I ran PBEsol calculations in VASP 6.6.1 for 8 point defects in crystals that contain titanium, and the table gives their density of states near the Fermi level, distance to the site's neighbours and change in volume per atom.

```
crystal    crystal structure                      defect  DOS within 0.4 eV of the Fermi level (states/eV per atom)  mean distance to neighbours (Å)  change in volume (%)
TiGe2                   Fddd                      25% Hf                                                       0.36                            2.819                   2.9
TiN                NiAs type  Cl-doped, cell of 36 atoms                                                       0.41                            2.289                   3.1
Ti4AlSi3              I4/mmm                      25% Ta                                                       0.57                            2.752                   2.2
Hf2Ti2CN3             P4/mmm   B-doped, cell of 32 atoms                                                       0.34                            2.223                   0.6
Ti2Pd3                  Cmcm                    16.7% Ag                                                       0.90                            2.839                   1.8
Ti2InN              P6_3/mmc                      25% Zn                                                       0.49                            2.914                  -2.2
TiTa2NbC4               P2/m                       25% B                                                       0.31                            2.239                   2.1
Sr2TiNbO6               I4/m                       25% Y                                                       0.31                            2.747                  -1.3
```

Of the crystals in the table, Ti2InN with 25% Zn has the largest distance to the site's neighbours, at 2.914 Å, and B-doped Hf2Ti2CN3 has the smallest distance to the site's neighbours, at 2.223 Å. Where the distance to the site's neighbours is larger, the density of states near the Fermi level is mostly higher too.

The tendency does not hold for Sr2TiNbO6 with 25% Y and B-doped Hf2Ti2CN3. With 2.747 Å against 2.223 Å, Sr2TiNbO6 with 25% Y has the larger distance to the site's neighbours, but its density of states near the Fermi level, 0.31 states/eV per atom, is lower than that of B-doped Hf2Ti2CN3, 0.34 states/eV per atom. Although TiGe2 with 25% Hf and Ti2Pd3 with 16.7% Ag match closely in distance to the site's neighbours (2.819 Å against 2.839 Å), their density of states near the Fermi level is clearly different (0.36 states/eV per atom against 0.90 states/eV per atom).